The table below lists the band gaps of 9 crystals that contain selenium, as calculated with HSEsol in the unnamed plane-wave code. All structures had first been relaxed with PBEsol, and the calculations were then done on them. The mean atomic mass needs no calculation of this kind, since it follows from the formula alone.

```
crystal	mean atomic mass (u)	band gap (eV)
Mg3Zn2CdSe6 (P31m)	66	2.520
Zn4Se3S (R3m)	66	2.420
Zn6TeSe3S2 (P2)	68	1.448
Cd4Se3S (R3m)	90	1.439
Zn6Te2Se3S (P1)	76	1.400
Cd6Te3Se2S (P31m)	104	0.938
VBiSe4 (Cmcm)	96	0.445
GeSb2Te3Se (Imm2)	111	0.000
Cd4Te2SeS (P2/m)	102	0.000
```

The mean band gap is 1.947 eV for the 4 crystals that contain zinc and 0.564 eV for the rest of the table. By and large, the band gap falls as the mean atomic mass rises in this table, so that a higher mean atomic mass usually means a smaller band gap. An exception is Cd4Se3S: its mean atomic mass is higher than that of Zn6Te2Se3S (90 u against 76 u), yet its band gap is larger (1.439 eV against 1.400 eV).